What follows is a table of 16 point defects in crystals that contain oxygen with their outward shift of the neighbours and maximum atomic spin moment. None of the values is measured. All were calculated at the PBEsol level using VASP 6.6.1.

```
crystal,crystal structure,defect,mean outward shift of neighbours (Å),max. spin moment of an atom (μB)
Sr2NiMoO6,I4/m,"Mo-on-Ni antisite, cell of 40 atoms",0.0,1.51
Li2TaNbO6,R3,"Ta-on-Li antisite (site 2 of 2), cell of 40 atoms",0.0,0.48
CoAgO2,R-3m,"Ag vacancy, cell of 27 atoms",0.0,0.13
Li2TiO3,C2/c,"Li-on-Ti antisite, cell of 36 atoms",0.1,0.38
Cu2PtWO6,R-3,"Cu vacancy, cell of 39 atoms",0.1,0.22
NaLiTa2O6,R3,"Li vacancy, cell of 39 atoms",0.1,0.07
Zn2GeSnO6,R3,"Zn-on-Ge antisite, cell of 40 atoms",0.1,0.14
ZnAlInO4,Imma,"Zn vacancy, cell of 27 atoms",0.1,0.43
TiVO4,Cmmm,"V vacancy, cell of 23 atoms",0.2,0.00
AlInO3,R3c,"Al vacancy, cell of 39 atoms",0.2,0.30
HfTiO4,P-42_1m,"Hf vacancy, cell of 23 atoms",0.2,0.73
MgAl4CuO8,F-43m,"O vacancy (next to 3 Al and 1 Mg), cell of 27 atoms",0.2,0.17
MgZnO2,R-3m,"Mg vacancy, +2.4% biaxial strain in the (0001) plane, cell of 27 atoms",0.2,0.16
Cs6CuAuO2,P-6m2,"Cs vacancy (site 2 of 2), cell of 29 atoms",0.2,0.20
HfO2,P2_1/c,"Hf vacancy, cell of 23 atoms",0.2,0.65
MgSc2O4,spinel,"Sc vacancy, cell of 27 atoms",0.2,0.40
```

Of all the crystals listed, the Mo-on-Ni antisite in Sr2NiMoO6 has the largest maximum atomic spin moment (1.51 μB) and the V vacancy in TiVO4 the smallest (0.00 μB). In this set, the maximum atomic spin moment does not follow the outward shift of the neighbours in any recognisable way.